In this example, VASP 6.6.1 and PBEsol were used to calculate the heat capacity at 300 K, volume per atom and minimum direct gap for 9 crystals that contain tungsten, and the results are collected in the table below.

\begin{tabular}{lrrrr}
\hline
crystal & structure & isobaric heat capacity at 300 K (J/(K·mol of atoms)) & volume per atom (Å³) & minimum direct gap (eV) \\
\hline
SrWS4 & I4\_1/a & 22.96 & 25.356 & 1.14 \\
Ba2ZnWO6 & Fm-3m & 20.84 & 13.237 & 3.11 \\
Ba2CaWO6 & I4/m & 20.77 & 14.603 & 2.93 \\
WMoPb2O8 & I-4 & 20.07 & 14.756 & 2.85 \\
WPbO4 & I4\_1/a & 20.03 & 14.817 & 3.19 \\
BaW2PbO8 & I-4 & 19.93 & 15.738 & 3.82 \\
BaWO4 & I4\_1/a & 19.70 & 16.448 & 4.65 \\
CaWO4 & I4\_1/amd & 19.27 & 14.979 & 4.32 \\
CaWO4 & I4\_1/a & 19.11 & 12.845 & 3.99 \\
\hline
\end{tabular}

One trend stands out: when the minimum direct gap is larger, the heat capacity at 300 K is in most cases lower. Looking closely, Ba2ZnWO6 and WMoPb2O8 do not fit the pattern. The minimum direct gap is 3.11 eV for Ba2ZnWO6 and 2.85 eV for WMoPb2O8, while the heat capacity at 300 K is 20.84 J/(K·mol of atoms) for Ba2ZnWO6 and 20.07 J/(K·mol of atoms) for WMoPb2O8, so the heat capacity at 300 K of Ba2ZnWO6 is higher. A quick scan shows that the heat capacity at 300 K ranges from 19.11 J/(K·mol of atoms) for CaWO4 (I4_1/a) up to 22.96 J/(K·mol of atoms) for SrWS4.